I calculated the elastic constant C33 and elastic constant C44 of 12 crystals of space group P3m1 with MACE-MPA-0, running MACE, and set out the values in the table below.

| crystal | C33 (GPa) | C44 (GPa) |
|---|---|---|
| ZrTiVN3 | 382.4 | 135.7 |
| Co5Ru3 | 413.4 | 94.8 |
| Ta2VMoC2 | 477.0 | 85.3 |
| InBN2 | 472.7 | 71.8 |
| Ga3AsP2 | 146.2 | 37.3 |
| In2AsP | 111.1 | 22.5 |
| Mg2Zn2SeS3 | 102.7 | 20.5 |
| BeHg2Te3 | 83.2 | 14.2 |
| Mg3Cu5SeS7 | 97.3 | 12.5 |
| ZnCdHgSe3 | 78.5 | 12.5 |
| Ge3Sn7Pb2 | 58.5 | 8.3 |
| GePbC | 81.9 | 2.8 |

The highest elastic constant C44 in the table belongs to ZrTiVN3 and the lowest to GePbC. By and large, elastic constant C33 and elastic constant C44 move in the same direction in this table. Consider Ta2VMoC2 and ZrTiVN3. The elastic constant C33 is 477.0 GPa for Ta2VMoC2 and 382.4 GPa for ZrTiVN3, so Ta2VMoC2 has the higher elastic constant C33. Its elastic constant C44, however, is lower: 85.3 GPa, as against 135.7 GPa.